### On the Young's modulus and lattice parameter a of crystals with the Heusler structure

We calculated the Young's modulus and lattice parameter a of 19 crystals with the Heusler structure with PET-OMAD-S, running UPET 0.3.1, and the values are set out in the table below.

```
crystal	Young's modulus (GPa)	a (Å)
YAlAg2	47	6.7379
LuPd2Pb	67	6.7209
Cd2AgAu	50	6.6216
MgCdAg2	60	6.5814
AuPd2Bi	62	6.5672
AgPd2Bi	64	6.5566
LiIn2Pd	70	6.5148
LiIn2Rh	101	6.4237
LiTiAg2	75	6.3251
RuWMo2	221	6.2206
LiAlAu2	97	6.2061
LiGa2Ir	93	6.0124
V2AlRe	135	6.0123
LiGa2Rh	98	5.9840
LiAl2Rh	144	5.9771
LiZn2Rh	96	5.9322
VGaNi2	99	5.7230
VAlFe2	326	5.6397
BeAlNi2	110	5.4897
```

The highest Young's modulus in the table was that of VAlFe2, 326 GPa, and the lowest was that of YAlAg2, 47 GPa. Where the Young's modulus was higher, the lattice parameter a was mostly smaller. One exception was RuWMo2: its Young's modulus was higher than that of LiZn2Rh (221 GPa against 96 GPa), yet its lattice parameter a, 6.2206 Å, was larger than the 5.9322 Å of LiZn2Rh. The 3 crystals that contain vanadium had a mean Young's modulus of 187 GPa, the others one of 91 GPa.